### Table of densities of states near the Fermi level for crystals of space group R3m

For 10 crystals of space group R3m, the densities of states near the Fermi level were calculated with rMS-RPBEl, using VASP, and are collected in the table. All structures had previously been relaxed using r2SCAN. The mean atomic mass is derived from the chemical formula rather than from the calculations.

```
crystal,mean atomic mass (u),DOS within 0.2 eV of the Fermi level (states/eV per atom)
Sr2LiPt,94.3,0.64
Sr2AgPt,119.5,0.64
Sr2CdPt,120.7,0.60
Sr2HgPt,142.7,0.58
Sr2ZnPt,108.9,0.56
CoNiPtSi3,66.2,0.49
Ta2Nb2VC5,65.9,0.38
SrZrPI,84.2,0.36
AlGa4As4N,62.0,0.03
Ga4SbAs4N,71.4,0.03
```

Where the density of states near the Fermi level is higher, the mean atomic mass is usually higher too. One exception is given by Sr2LiPt and Sr2HgPt, with values of density of states near the Fermi level of 0.64 states/eV per atom and 0.58 states/eV per atom and values of mean atomic mass of 94.3 u and 142.7 u. Here the crystal with the higher density of states near the Fermi level, Sr2LiPt, has the lower mean atomic mass.